**Crystals of space group Fm-3m and their calculated elastic constant C12, minimum optical phonon frequency and elastic constant C44**

For 14 crystals of space group Fm-3m we calculated the elastic constant C12, minimum optical phonon frequency and elastic constant C44 with PET-OMat-S in UPET, and the table collects the results.

```
crystal	C12 (GPa)	min. optical phonon at Γ (cm⁻¹)	C44 (GPa)
RbKCd2F6	31.0	-81.9	15.5
K2InCoF6	31.2	-67.1	15.3
Cu7Ge	109.1	94.0	62.1
K2AuPCl6	34.8	-39.4	5.6
FeAu7	131.1	36.9	21.4
BaMnF6	10.7	21.6	4.2
Fe3Sn	93.9	163.3	83.5
BaCaMn2O6	71.2	-161.9	92.9
TiCu3	52.3	149.7	88.1
MnCo6O8	106.2	112.9	63.1
SrFeRu2O6	127.3	-305.2	41.1
Ni3Ag	173.0	165.8	88.3
SrMnF6	11.0	-25.2	6.8
CaMnF6	12.5	49.0	11.6
```

In general, a higher elastic constant C12 comes with a higher elastic constant C44 in this table, with some exceptions. Not every pair fits. For FeAu7 the elastic constant C12 is 131.1 GPa and for BaCaMn2O6 it is 71.2 GPa, so FeAu7 is ahead there. Its elastic constant C44, however, is lower: 21.4 GPa for FeAu7, 92.9 GPa for BaCaMn2O6. The 5 crystals that contain fluorine have a mean elastic constant C44 of 10.7 GPa. For the rest, the mean is 60.7 GPa. One thing to watch for in this table: a negative frequency is how the code reports an imaginary one. If you see it, the structure isn't stable in this form.